Calculated values for crystals that contain gallium: band gaps

Collected below are the band gaps of 11 crystals that contain gallium, obtained from PW91 calculations carried out with SIESTA 5.4.2. Before these calculations, all structures were relaxed with r2SCAN. The mean atomic mass is not a calculated result. It follows directly from the chemical formula.

```
crystal,structure,band gap (eV),mean atomic mass (u)
AlGaBN3,P3m1,2.92,25
AlGaS3,Cc,2.29,39
AlGa3In2N6,P31m,1.35,46
ScGaInN3,I4mm,0.86,45
AlGa3SbAsP2,Pm,0.35,62
MgGa2N2F2,F-43m,0.30,33
Ga7Sb6N,R3m,0.00,88
Ga7Pt3,Im-3m,0.00,107
KNa3Ga6,I4mm,0.00,53
Ga7Sb6P,R3m,0.00,89
Ga7Sb6As,R3m,0.00,92
```

The table shows a general tendency for the mean atomic mass to decrease with increasing band gap, even if individual crystals depart from it. A comparison of AlGa3In2N6 with MgGa2N2F2 runs the other way. With 1.35 eV against 0.30 eV, the band gap of AlGa3In2N6 is larger, while its mean atomic mass, 46 u against 33 u, is higher. Of the crystals listed, 4 contain aluminium. Their mean band gap is 1.73 eV, against 0.17 eV for the remainder.